The table covers 18 crystals that contain scandium. Their minimum direct gap and effective hole mass were not measured but calculated, using TPSS as implemented in VASP 6.6.1.

```
crystal    structure  minimum direct gap (eV)  hole mass (mₑ)
Sc5AlN6          R32                    1.747            0.38
ScTaSn2O6      Fm-3m                    1.851            0.38
Sc5InN6        P-6m2                    1.364            0.30
ScTaSn2O6       Amm2                    2.477            0.56
ScIn3O6           Cm                    1.864            2.37
ScTaPb2O6       Amm2                    2.771            0.58
ScAl3O6           Cm                    4.500            3.73
ScAlO3           R3m                    3.199            1.00
YSc2GaN4        R-3m                    1.487            0.57
ScTlS2      P6_3/mmc                    1.780            0.33
Sc2AlGaN4        R3m                    1.493            0.62
Sc2ZrPbO6        R32                    2.394            3.00
Sc5InN6         P2/m                    0.570            0.44
ScTaGe2O6       Amm2                    3.226            0.81
ScGaN2          R-3m                    2.748            0.64
ScNbPb2O6       Amm2                    2.540            0.60
Sc2AlInN4        R3m                    1.665            0.60
Y2ScInN4        Pmmm                    0.692            0.34
```

Where the minimum direct gap was larger, the effective hole mass was mostly larger too. An example that did not follow was ScTaSn2O6 (Amm2) against Sc2AlGaN4. The minimum direct gap was 2.477 eV for ScTaSn2O6 (Amm2) and 1.493 eV for Sc2AlGaN4, yet the effective hole mass of ScTaSn2O6 (Amm2) (0.56 mₑ) was smaller than that of Sc2AlGaN4 (0.62 mₑ). Likewise, ScTaPb2O6 had a larger minimum direct gap than ScIn3O6, 2.771 eV compared with 1.864 eV. Its effective hole mass, at 0.58 mₑ, was nevertheless smaller than the 2.37 mₑ recorded for ScIn3O6. Of the crystals in the table, 9 contain oxygen. Their mean minimum direct gap was 2.758 eV, against 1.505 eV for the others.